# Calculated effective electron mass and minimum direct gap of crystals of three elements

For this report I calculated the effective electron mass and minimum direct gap of 12 crystals of three elements, using WC in Elk 10.4.9, and the results are gathered in the table below. Before these calculations, the structures were relaxed using a different method, PBE. The column for mean atomic mass follows from the formula alone and did not need any calculation.

```
crystal,electron mass (mₑ),mean atomic mass (u),minimum direct gap (eV)
NaLiS (half-Heusler),0.32,21,2.9
Al2CS (R3m),0.33,25,1.7
Sc2AlN3 (P-3m1),0.31,26,1.8
KCaF3 (cubic perovskite),0.57,27,6.4
KZnF3 (cubic perovskite),0.44,32,5.0
Sc2GaN3 (P-3m1),0.40,34,2.0
Na4BrCl3 (I4/mmm),0.37,35,4.6
Li3SI (R3),0.35,36,3.4
KCdF3 (cubic perovskite),0.45,42,4.4
K3SI (R3),0.38,55,1.8
BaZrO3 (cubic perovskite),0.50,55,3.3
LiInTe2 (P-4m2),0.12,94,0.7
```

KCaF3 comes out with the largest effective electron mass in the table, 0.57 mₑ, whilst LiInTe2 has the smallest effective electron mass, 0.12 mₑ. The data suggest that the effective electron mass tends to increase with the minimum direct gap, even if not every crystal follows this.

One exception concerns Na4BrCl3 and BaZrO3. The minimum direct gap is larger for Na4BrCl3 (4.6 eV) than for BaZrO3 (3.3 eV), while the effective electron mass of Na4BrCl3, at 0.37 mₑ, is smaller than that of BaZrO3, at 0.50 mₑ. Likewise, Li3SI has a larger minimum direct gap than Sc2GaN3 (3.4 eV and 2.0 eV respectively), but the effective electron mass of Li3SI is smaller, with 0.35 mₑ against 0.40 mₑ. Taking the 3 crystals that contain lithium on their own gives a mean effective electron mass of 0.26 mₑ, while the rest of the table averages 0.42 mₑ.